The table below lists 16 single layers with their electron affinity, ionisation energy and minimum direct gap. All of these values come from optB88-vdW calculations run in VASP 6.6.1. The crystal structures were relaxed beforehand with PBE+D3(BJ), and these calculations start from those structures.

| crystal | electron affinity (eV) | ionisation energy (eV) | minimum direct gap (eV) |
|---|---|---|---|
| WSe2 | 3.7 | 5.3 | 1.7 |
| WMoTe2Se2 | 3.8 | 5.1 | 1.3 |
| WMoSe4 | 3.9 | 5.5 | 1.5 |
| CdI2 | 4.2 | 6.5 | 2.6 |
| MoS2 | 4.4 | 6.2 | 1.8 |
| Bi2Te3 | 4.5 | 5.6 | 1.3 |
| PtSe2 | 4.6 | 5.9 | 1.5 |
| InSe | 4.7 | 6.2 | 1.7 |
| PtSnSe4 | 4.9 | 5.7 | 1.2 |
| BiIO | 4.9 | 6.5 | 2.0 |
| Bi2Se3 | 5.2 | 6.2 | 1.3 |
| ZrHfSe4 | 5.3 | 5.7 | 0.4 |
| InBiSe3 | 5.3 | 5.9 | 0.6 |
| ZrHfS4 | 5.5 | 6.6 | 1.1 |
| SnPbI6 | 5.6 | 6.4 | 0.9 |
| GeSnSe4 | 5.8 | 6.0 | 0.3 |

In general, a larger minimum direct gap comes with a smaller electron affinity in this table, with some exceptions. BiIO and WMoTe2Se2 go against the trend. BiIO has the larger minimum direct gap of the two (2.0 eV versus 1.3 eV), but its electron affinity of 4.9 eV is larger than the 3.8 eV we get for WMoTe2Se2. Averaged over the 3 crystals that contain tin, the minimum direct gap is 0.8 eV. Over the remaining crystals it is 1.4 eV. Of all the crystals here, CdI2 has the largest minimum direct gap, at 2.6 eV, and GeSnSe4 has the smallest, at 0.3 eV.